The following table contains calculated values of mean nearest-neighbour distance and work function for 7 single layers. The calculations were carried out in GPAW with PBEsol.

```
crystal      mean nearest-neighbour distance (Å)  work function (eV)
GeSn2Te6                                  2.8588               5.010
TaNbTe4                                   2.7709               5.035
Nb2Te3Se                                  2.6673               5.121
InSbSe3                                   2.7506               5.423
VSn2S6                                    2.4527               5.967
Ta3MoS8                                   2.4335               5.992
Hf2Sn2Se5S3                               2.5925               6.068
```

Of all crystals in the table, GeSn2Te6 has the largest mean nearest-neighbour distance, 2.8588 Å, while Ta3MoS8 has the smallest mean nearest-neighbour distance, 2.4335 Å. A larger mean nearest-neighbour distance mostly goes with a smaller work function in this table, but not in every case. The trend does not hold everywhere. Compared with Nb2Te3Se, InSbSe3 has a larger mean nearest-neighbour distance (2.7506 Å against 2.6673 Å), but its work function is larger (5.423 eV against 5.121 eV).